This table gives the mean nearest-neighbour distance and formation energy of 18 crystals that contain molybdenum. The values come from PBE+D3(BJ) calculations run in VASP 6.6.1.

<table>
<tr><th>crystal</th><th>mean nearest-neighbour distance (Å)</th><th>formation energy (eV/atom)</th></tr>
<tr><td>Mo2Te2SeS (P3m1)</td><td>2.59</td><td>−0.51</td></tr>
<tr><td>TiWMoS6 (Cm)</td><td>2.39</td><td>−1.05</td></tr>
<tr><td>TiMoTe4 (Pmn2_1)</td><td>2.73</td><td>−0.40</td></tr>
<tr><td>Nb2Mo2TeSe7 (P3m1)</td><td>2.58</td><td>−0.70</td></tr>
<tr><td>WMo3Te2Se6 (Pm)</td><td>2.56</td><td>−0.52</td></tr>
<tr><td>ReMoSn2S8 (P3m1)</td><td>2.50</td><td>−0.38</td></tr>
<tr><td>TaMo3S8 (Imm2)</td><td>2.41</td><td>−1.04</td></tr>
<tr><td>Mo2Se3S (Cm)</td><td>2.46</td><td>−0.76</td></tr>
<tr><td>WMo3TeS7 (Pm)</td><td>2.43</td><td>−0.75</td></tr>
<tr><td>MoSnTe2Se2 (P-6m2)</td><td>2.90</td><td>−0.28</td></tr>
<tr><td>NbMoSe2S2 (Cm)</td><td>2.46</td><td>−0.92</td></tr>
<tr><td>TiMoS4 (P-3m1)</td><td>2.41</td><td>−1.12</td></tr>
<tr><td>NbMoSeS3 (Cm)</td><td>2.44</td><td>−1.01</td></tr>
<tr><td>Ti3MoS8 (P-6m2)</td><td>2.42</td><td>−1.19</td></tr>
<tr><td>WMoSe4 (Pmmn)</td><td>2.53</td><td>−0.62</td></tr>
<tr><td>TiWMo2S8 (P3m1)</td><td>2.40</td><td>−1.05</td></tr>
<tr><td>Mo4Te3Se5 (Cm)</td><td>2.57</td><td>−0.51</td></tr>
<tr><td>TiW2MoTe3Se4S (Pm)</td><td>2.55</td><td>−0.53</td></tr>
</table>

The highest formation energy in the table belongs to MoSnTe2Se2, at −0.28 eV/atom. The lowest belongs to Ti3MoS8, at −1.19 eV/atom. As a rule, a higher formation energy comes with a larger mean nearest-neighbour distance. The trend is clear but not strict. ReMoSn2S8 and Nb2Mo2TeSe7 go against this tendency. ReMoSn2S8 has the higher formation energy of the two (−0.38 eV/atom against −0.70 eV/atom). Yet its mean nearest-neighbour distance is smaller (2.50 Å against 2.58 Å). Among the crystals, 8 contain tellurium. Their mean formation energy is −0.53 eV/atom, against −0.91 eV/atom for the rest.